We ran PBE calculations in CP2K for 7 crystals of three elements and report their band gap, effective hole mass and effective electron mass in the following table. The geometries used here come from an earlier relaxation with PBEsol. The column with the mean atomic mass needs no calculation, since the formula fixes it.

\begin{tabular}{lrrrr}
\hline
crystal & band gap (eV) & hole mass (mₑ) & electron mass (mₑ) & mean atomic mass (u) \\
\hline
Sc2GaN3 (I4/mmm) & 0.4 & 0.35 & 0.249 & 33.61 \\
MgSc2S4 (spinel) & 1.5 & 0.55 & 0.502 & 34.64 \\
LaScO3 (P3m1) & 3.6 & 1.90 & 0.978 & 46.37 \\
Al7SbAs6 (R3m) & 0.6 & 0.30 & 0.330 & 54.30 \\
Hf3Ge3N8 (R3) & 1.3 & 1.42 & 0.330 & 61.82 \\
Ba3MgS4 (Pm-3m) & 0.7 & 0.47 & 0.177 & 70.57 \\
Hf2AgN3 (R-3m) & 1.7 & 1.80 & 0.444 & 84.48 \\
\hline
\end{tabular}

As a rule, the effective hole mass tends to be larger where the band gap is larger. Compare MgSc2S4 and Hf3Ge3N8: MgSc2S4 has a larger band gap, 1.5 eV against 1.3 eV, and still its effective hole mass of 0.55 mₑ is smaller than the 1.42 mₑ of Hf3Ge3N8. The largest effective hole mass belongs to LaScO3, at 1.90 mₑ. The smallest belongs to Al7SbAs6, at 0.30 mₑ.